### Table of ionisation energy and mean nearest-neighbour distance for films with (101) faces

This table covers 8 films with (101) faces. Listed are ionisation energy and mean nearest-neighbour distance, calculated at the PBE level with CP2K 2026.2.

```
crystal,crystal structure,film,ionisation energy (eV),mean nearest-neighbour distance (Å)
Ba3Zn6As4P2(101),–,"12 Å, P at the surface",4.27,2.6436
Hf3Se2O4(101),–,"9 Å, Se at the surface",5.92,2.2875
Bi2SeO2(101),I4/mmm,3.7 Å,5.27,2.3305
SrNi2As2(101),I4/mmm,3.9 Å,4.68,2.4355
Hf3S2O4(101),–,"9 Å, S at the surface",7.30,2.2533
BaZn2As2(101),–,"12 Å, As at the surface",4.35,2.6942
HfO2(101),P4_2/nmc,8.8 Å,7.03,2.0405
BaRu2As2(101),I4/mmm,4.0 Å,4.20,2.6423
```

Crystals with a larger mean nearest-neighbour distance mostly have a lower ionisation energy. The tendency does not hold for BaZn2As2(101) and BaRu2As2(101). With mean nearest-neighbour distance values of 2.6942 Å and 2.6423 Å, the ionisation energy of BaZn2As2(101) is higher: 4.35 eV against 4.20 eV. At the top of the ionisation energy range is Hf3S2O4(101) with 7.30 eV. At the bottom is BaRu2As2(101) with 4.20 eV.